# Lattice parameter a, formation energy, density of states near the Fermi level and density across crystals of space group P6_3/mmc

The table below gives lattice parameter a, formation energy, density of states near the Fermi level and density for 6 crystals of space group P6_3/mmc, all calculated with MS-B86bl using VASP 6.6.1.

| crystal | a (Å) | formation energy (eV/atom) | DOS within 0.2 eV of the Fermi level (states/eV per atom) | density (g/cm³) |
|---|---|---|---|---|
| Al3Pt | 4.392 | -0.551 | 0.439 | 7.176 |
| Al3Rh | 4.277 | -0.673 | 0.209 | 4.964 |
| Al3Co | 4.142 | -0.380 | 0.208 | 4.151 |
| ZrP | 3.704 | -1.427 | 0.285 | 5.432 |
| HfP | 3.654 | -1.296 | 0.246 | 9.741 |
| TiN | 3.517 | -1.506 | 0.494 | 4.546 |

Where the formation energy is higher, the lattice parameter a is usually larger too. Al3Co does not fit the trend. Compared with Al3Pt, its formation energy is higher (-0.380 eV/atom against -0.551 eV/atom), while its lattice parameter a is smaller (4.142 Å against 4.392 Å). The highest formation energy in the table belongs to Al3Co (-0.380 eV/atom), the lowest to TiN (-1.506 eV/atom).